### Calculated density of states near the Fermi level and maximum atomic spin moment of point defects in crystals that contain cobalt

The table lists the density of states near the Fermi level and maximum atomic spin moment of 15 point defects in crystals that contain cobalt, calculated with PBEsol in GPAW 26.7.0.

```
crystal,crystal structure,defect,DOS within 0.4 eV of the Fermi level (states/eV per atom),max. spin moment of an atom (μB)
Ti2NbCo8W,Pmm2,"Ti vacancy (next to 12 Co, 2 Ti and 2 W), cell of 23 atoms",1.4,0.003
CdCoAs,P4/nmm,"As interstitial, cell of 25 atoms",0.6,0.214
TaCo2,cubic Laves,"Pt-doped, cell of 24 atoms",1.4,0.310
Al2CoAg,P4/mmm,"Co-on-Ag antisite, −2.4% biaxial strain in the (001) plane, cell of 32 atoms",0.5,0.323
Al7Co,P-6m2,"Co-on-Al antisite (site 4 of 4), cell of 32 atoms",0.5,0.382
CoSi,CsCl type,6.25% Pt,0.7,0.484
Ti3AlCo4,Im-3m,"Sn-doped, cell of 32 atoms",0.9,0.644
AlCoAg,P3m1,"Pb-doped, cell of 27 atoms",0.8,1.161
Co,fcc,"Ca-doped, cell of 27 atoms",1.1,1.629
Fe3Co3O8,R-3m,"Co vacancy (6-fold site), cell of 27 atoms",0.7,2.273
Fe7Co,Im-3m,"Pd-doped, cell of 32 atoms",0.9,2.357
Fe3Co,R-3m,12.5% Ni,0.9,2.421
Co3Ni4Sn4,P3m1,6.25% Fe,0.9,2.645
Fe2Co3Ni3,P-4m2,8.33% Al,0.9,2.656
GaFeCo2,Heusler,"Sn-doped, cell of 32 atoms",0.6,2.682
```

The density of states near the Fermi level varies without clear dependence on the maximum atomic spin moment in this table. Crystals that contain iron, 5 in number, average a maximum atomic spin moment of 2.478 μB. The rest average 0.779 μB.